# Formation energy and volume per atom, calculated for crystals of three elements

Listed below are formation energy and volume per atom of 7 crystals of three elements. All values were calculated with SCAN using VASP 6.6.1.

```
crystal	structure	formation energy (eV/atom)	volume per atom (Å³)
Sc6FeSb2	P-62m	-0.588	21.7
CsAu3Se2	P-3m1	-0.558	30.7
HfTiSi2	Pmmm	-0.472	15.9
NbAlRu	Amm2	-0.446	15.3
Sn4PbS5	I4/mmm	-0.435	24.8
Li2NdIn	Heusler	-0.381	21.2
InAgSb2	P-6m2	0.050	26.0
```

Knowing the formation energy of a crystal here says little about its volume per atom. InAgSb2 has the highest formation energy in the table, 0.050 eV/atom. The lowest belongs to Sc6FeSb2, with -0.588 eV/atom.